Calculated values of the maximum zone-centre phonon frequency without LO shift, density of states near the Fermi level and mean nearest-neighbour distance for 8 crystals that contain hafnium are collected in the table. The calculations used PBEsol in the unnamed code.

| crystal | max. phonon at Γ, no LO shift (cm⁻¹) | DOS within 0.2 eV of the Fermi level (states/eV per atom) | mean nearest-neighbour distance (Å) |
|---|---|---|---|
| HfCu2P2 (P-3m1) | 357 | 0.131 | 2.348 |
| HfFe2 (cubic Laves) | 364 | 0.808 | 2.573 |
| HfW2 (cubic Laves) | 274 | 0.442 | 2.820 |
| Hf2Ti2C3N (R-3m) | 709 | 0.241 | 2.199 |
| HfMo2 (cubic Laves) | 344 | 0.519 | 2.801 |
| Sc2HfN3 (P-3m1) | 562 | 0.174 | 2.223 |
| Hf3CN2 (P-3m1) | 611 | 0.270 | 2.254 |
| Hf2Ta3 (C2/m) | 141 | 1.269 | 2.854 |

In most cases, a crystal with a larger mean nearest-neighbour distance has a lower maximum zone-centre phonon frequency without LO shift. Against this tendency, HfFe2 has a larger mean nearest-neighbour distance than HfCu2P2 (2.573 Å against 2.348 Å) and still a higher maximum zone-centre phonon frequency without LO shift (364 cm⁻¹ against 357 cm⁻¹). For the mean nearest-neighbour distance, the extremes are Hf2Ta3 at 2.854 Å and Hf2Ti2C3N at 2.199 Å.